The values in this table are band gap and effective hole mass for 17 crystals of space group Imm2, calculated in VASP at the rev-vdW-DF2 level.

| crystal | band gap (eV) | hole mass (mₑ) |
|---|---|---|
| Ge4SeS3 | 0.41 | 0.126 |
| Ga2SeS | 1.06 | 0.298 |
| W3MoO8 | 0.71 | 0.477 |
| AlB3AsN3 | 1.02 | 0.541 |
| W3MoS8 | 0.92 | 0.717 |
| WMo3S8 | 0.87 | 0.744 |
| W2SeS3 | 0.95 | 0.750 |
| B4PN3 | 1.36 | 0.771 |
| GaB7N8 | 1.08 | 0.806 |
| WMo3Se2S6 | 0.81 | 0.816 |
| VReW2S8 | 0.57 | 0.820 |
| Mo2SeS3 | 0.82 | 0.836 |
| VReMo2S8 | 0.62 | 0.887 |
| Mo2Se3S | 0.76 | 0.940 |
| Mo2TeSe3 | 0.78 | 1.244 |
| Mo2Te3Se | 0.72 | 1.446 |
| AgNO2 | 1.16 | 1.626 |

In this table there is no clear relation between the band gap and the effective hole mass.